Results for crystals that contain silver: formation energy, density of states near the Fermi level and volume per atom

We ran LDA calculations in SIESTA for 13 crystals that contain silver, and the table shows the resulting formation energy, density of states near the Fermi level and volume per atom. Unlike the other columns, the mean atomic mass is worked out from the formula alone.

| crystal | structure | mean atomic mass (u) | formation energy (eV/atom) | DOS within 0.2 eV of the Fermi level (states/eV per atom) | volume per atom (Å³) |
|---|---|---|---|---|---|
| SrAg3AuSb2 | R3m | 121.7 | -0.29 | 0.2 | 21.53 |
| BaAg2AsP | I4mm | 91.8 | -0.52 | 0.4 | 20.98 |
| InAgAu | R3m | 139.9 | -0.01 | 0.3 | 18.15 |
| Sc2HfNbAg4 | Pmm2 | 99.1 | -0.05 | 0.9 | 17.57 |
| InAg6Au | P4/mmm | 119.9 | -0.05 | 0.3 | 16.84 |
| LiAgGe | P6_3/mmc | 62.5 | -0.21 | 0.3 | 16.00 |
| TiAlAg2 | P4mm | 72.6 | -0.18 | 0.6 | 15.72 |
| CuAgPdSn | F-43m | 99.1 | -0.15 | 0.3 | 15.47 |
| AgO | P4_2/mmc | 61.9 | -0.32 | 0.4 | 13.91 |
| Al2CoAg | P4/mmm | 55.2 | -0.40 | 0.6 | 13.22 |
| NiAgRu2 | P4/mmm | 92.2 | 0.53 | 1.3 | 13.15 |
| LiAgGeN2 | P-4m2 | 43.1 | -0.10 | 0.2 | 11.70 |
| Ag2PdH4 | I4/mmm | 46.6 | 0.01 | 0.1 | 9.80 |

Among the crystals in the table, SrAg3AuSb2 has the largest volume per atom at 21.53 Å³, and Ag2PdH4 has the smallest at 9.80 Å³. On the whole, volume per atom and mean atomic mass rise together here: a larger volume per atom usually comes with a higher mean atomic mass. One exception is BaAg2AsP. Its volume per atom is larger than that of InAg6Au (20.98 Å³ against 16.84 Å³), yet its mean atomic mass is lower (91.8 u against 119.9 u). Of the crystals in the table, 3 contain gold. Their mean volume per atom is 18.84 Å³, while the rest average 14.75 Å³.

Keep in mind that LDA tends to underestimate volumes a little, which makes densities come out slightly high.